Point defects in crystals that contain oxygen compared by maximum atomic spin moment and maximum gap near the Fermi level

Given: the maximum atomic spin moment and maximum gap near the Fermi level of 9 point defects in crystals that contain oxygen, as calculated with PBEsol+U in SIESTA. All crystal structures had first been relaxed with PBEsol.

| crystal | crystal structure | defect | max. spin moment of an atom (μB) | max. gap near the Fermi level (eV) |
|---|---|---|---|---|
| LaYCuAuO4 | P-6m2 | Mn-doped, cell of 48 atoms | 4.07 | 1.0 |
| MgZnCdO3 | Cm | Ni-doped, cell of 36 atoms | 1.71 | 0.3 |
| ZnNi3O4 | R-3m | O vacancy (next to 4 Ni and 2 Zn), cell of 31 atoms | 1.62 | 1.7 |
| NiS2O8 | R3 | Cl-doped, cell of 33 atoms | 1.41 | 1.4 |
| TiSiO4 | P321 | 12.5% N | 0.81 | 3.0 |
| Li2CrO4 | Cmcm | Li interstitial, cell of 29 atoms | 0.63 | 2.1 |
| HfTiO4 | Cm | 25% Nb | 0.43 | 3.0 |
| CaCdMo2O8 | I-4 | Nb-doped, cell of 24 atoms | 0.13 | 2.4 |
| LiTaO3 | R3c | Zr-doped, cell of 40 atoms | 0.08 | 3.5 |

The maximum atomic spin moment ranges from 0.08 μB for Zr-doped LiTaO3 to 4.07 μB for Mn-doped LaYCuAuO4. Crystals with a larger maximum gap near the Fermi level mostly have a smaller maximum atomic spin moment. Compare TiSiO4 with 12.5% N and Nb-doped CaCdMo2O8: TiSiO4 with 12.5% N has the larger maximum gap near the Fermi level (3.0 eV, 2.4 eV), but the larger maximum atomic spin moment (0.81 μB, 0.13 μB).